Each row holds one of 9 crystals that contain calcium. The columns give Poisson's ratio, elastic constant C11, bulk modulus and Young's modulus. The values come from calculations with r2SCAN+rVV10 in the unnamed plane-wave code.

\begin{tabular}{lrrrrr}
\hline
crystal & structure & Poisson's ratio & C11 (GPa) & bulk modulus (GPa) & Young's modulus (GPa) \\
\hline
CaHfAl2O6 & P4/mmm & 0.2232 & 421.08 & 223.97 & 372.00 \\
Ca4Sb2O & I4/mmm & 0.2206 & 115.77 & 55.41 & 92.88 \\
CaBe3O4 & I-42m & 0.3224 & 308.92 & 160.32 & 170.88 \\
Ca4Bi2O & I4/mmm & 0.2232 & 106.10 & 51.28 & 85.17 \\
Ca4P2O & I4/mmm & 0.2081 & 154.42 & 68.47 & 119.93 \\
Ca4As2O & I4/mmm & 0.2056 & 142.97 & 64.11 & 113.27 \\
CaPd5Se & P4/mmm & 0.3523 & 170.44 & 127.32 & 112.82 \\
CaPb3I8 & P-3m1 & 0.2811 & 29.70 & 14.17 & 18.61 \\
CaPd5 & P6/mmm & 0.3144 & 200.54 & 135.89 & 151.35 \\
\hline
\end{tabular}

At 223.97 GPa, CaHfAl2O6 has the highest bulk modulus in the table. At the other end stands CaPb3I8, with 14.17 GPa. The elastic constant C11 and the bulk modulus put the crystals in one and the same order. This holds without exception. In the series Ca4P2O 68.47 GPa, Ca4As2O 64.11 GPa, Ca4Sb2O 55.41 GPa, Ca4Bi2O 51.28 GPa, one element moves down a group. The bulk modulus drops with every step.